## Crystals that contain nitrogen compared by minimum direct gap and mean nearest-neighbour distance

The table lists the minimum direct gap and mean nearest-neighbour distance of 10 crystals that contain nitrogen, which we calculate with PBE in VASP.

| crystal | structure | minimum direct gap (eV) | mean nearest-neighbour distance (Å) |
|---|---|---|---|
| LaYN2 | C2/m | 0.2 | 2.48 |
| Y2Sc2AlN5 | R3m | 1.0 | 2.28 |
| Sc4InN5 | Immm | 0.8 | 2.25 |
| Sc2GaIn3N6 | Cm | 0.8 | 2.22 |
| YSc2GaN4 | I4/mmm | 0.5 | 2.20 |
| ScAlGaN3 | Imm2 | 2.0 | 2.09 |
| AlN | rock salt | 5.4 | 2.03 |
| Al2Ga5InN8 | Cm | 1.6 | 1.94 |
| NaAgN2O4 | Cm | 1.8 | 1.53 |
| LiScN2O7 | C2 | 2.3 | 1.48 |

A larger minimum direct gap largely goes together with a smaller mean nearest-neighbour distance, though not for every pair of crystals. Compared with YSc2GaN4, Y2Sc2AlN5 has a larger minimum direct gap (1.0 eV against 0.5 eV) but a larger mean nearest-neighbour distance (2.28 Å against 2.20 Å), contrary to the trend. LaYN2 has the largest mean nearest-neighbour distance in the table (2.48 Å), and LiScN2O7 has the smallest mean nearest-neighbour distance (1.48 Å).